We calculated the distance to the site's neighbours, maximum gap near the Fermi level and change in volume per atom of 12 point defects in crystals that contain silicon with PBEsol, using GPAW, and collected the results in the table below.

```
crystal  crystal structure                                               defect  mean distance to neighbours (Å)  max. gap near the Fermi level (eV)  change in volume (%)
SiO2                P3_221                                              11.1% B                           1.4669                               5.463                  -4.0
Y2Si2O7               C2/m                                               25% Al                           1.7627                               4.742                   2.3
Si3N4                I-43d                                             8.33% In                           2.0629                               3.603                   4.5
SiGe5N8                 Pm                            S-doped, cell of 28 atoms                           2.2258                               1.626                   5.6
SiC               wurtzite  12.5% Sb, −0.75% biaxial strain in the (0001) plane                           2.0598                               1.547                   3.2
Ru2Si3               P-4c2                                             12.5% Co                           2.3580                               0.543                  -1.6
SiGe                  R-3m                           Sb-doped, cell of 28 atoms                           2.6001                               0.426                   1.4
Si4SnC5               P3m1                           Sb-doped, cell of 40 atoms                           2.0891                               0.406                   2.0
Si3Ge                   Cm                                              2.78% B                           2.0804                               0.379                  -2.0
Si3Ge2                 R3m                            B-doped, cell of 30 atoms                           2.0837                               0.350                  -3.0
SiGe3                  R3m                            P-doped, cell of 28 atoms                           2.4306                               0.265                   0.7
Si7Ge               P2_1/m                           Ga-doped, cell of 32 atoms                           2.4028                               0.205                   0.5
```

The largest distance to the site's neighbours in the table was found for Sb-doped SiGe, at 2.6001 Å, and the smallest for SiO2 with 11.1% B, at 1.4669 Å. Across the table, the maximum gap near the Fermi level mostly decreased where the distance to the site's neighbours increased. The tendency did not hold for S-doped SiGe5N8 compared with Si3Ge with 2.78% B: with a larger distance to the site's neighbours (2.2258 Å against 2.0804 Å), S-doped SiGe5N8 had a larger maximum gap near the Fermi level, 1.626 eV against 0.379 eV.